## Change in volume per atom and distance to the site's neighbours of point defects in crystals that contain aluminium

The change in volume per atom and distance to the site's neighbours given here for 11 point defects in crystals that contain aluminium were calculated, with PBE as the method and ABINIT as the code.

```
crystal     crystal structure                      defect  change in volume (%)  mean distance to neighbours (Å)
Al5GaN6                  P3m1                      20% Si                  0.08                           1.8651
ScAlGaN3                 P3m1  Zr-doped, cell of 24 atoms                  0.93                           2.2246
Al5Mo                    R-3c                       25% W                 -0.04                           2.7946
AlB2SbP2                 P3m1  Ge-doped, cell of 24 atoms                 -2.75                           2.1132
Ga3AlN4                    Pm                       25% C                  3.48                           2.0181
Al2NiCu                P4/mmm                      25% Pt                  1.64                           2.6247
Al7Cd                    P2/m                    7.14% Zn                 -0.20                           2.8857
Al3Ga3AsP5               Pmm2  Sn-doped, cell of 24 atoms                  3.26                           2.6208
AlAuS2               P6_3/mmc                      25% Cd                  1.93                           2.6736
Al4CuPt                  I422                      25% In                  7.75                           3.0843
Al2GaInP4               P-4m2                    6.25% Bi                  2.85                           2.6524
```

The distance to the site's neighbours does not follow the change in volume per atom in any clear way in this set. The largest distance to the site's neighbours belongs to Al4CuPt with 25% In, at 3.0843 Å. The smallest belongs to Al5GaN6 with 20% Si, at 1.8651 Å. For the 3 entries that contain nitrogen, the distance to the site's neighbours averages 2.0359 Å. The remaining entries average 2.6812 Å.